The following table holds calculated values of the density, formation energy and lattice parameter a for 7 crystals of space group Amm2 that contain silicon. The calculations were done with RPBE in SIESTA. Unlike the other columns, the mean atomic mass follows from the formula and not from the calculations.

| crystal | density (g/cm³) | formation energy (eV/atom) | a (Å) | mean atomic mass (u) |
|---|---|---|---|---|
| La2CdSi | 5.8 | -0.46 | 4.4249 | 104.6 |
| V2SiGe3 | 6.5 | -0.11 | 4.6369 | 58.0 |
| Mo2SiGe3 | 7.9 | -0.13 | 4.7226 | 73.0 |
| Ta2SiGe3 | 10.2 | -0.15 | 4.8165 | 101.3 |
| W2SiGe3 | 11.0 | 0.08 | 4.7265 | 102.3 |
| NiPtSi | 11.5 | -0.56 | 3.4629 | 94.0 |
| NiIrSi | 11.7 | -0.45 | 3.5786 | 93.0 |

The lattice parameter a is largest for Ta2SiGe3 (4.8165 Å) and smallest for NiPtSi (3.4629 Å). The formation energy and the lattice parameter a broadly rise together: the crystals with a higher formation energy mostly have a larger lattice parameter a. This does not hold for V2SiGe3 and Ta2SiGe3. The formation energy of V2SiGe3 is higher (-0.11 eV/atom against -0.15 eV/atom), but its lattice parameter a is smaller, at 4.6369 Å against 4.8165 Å. The 4 crystals that contain germanium have a mean lattice parameter a of 4.7256 Å, and the others one of 3.8221 Å.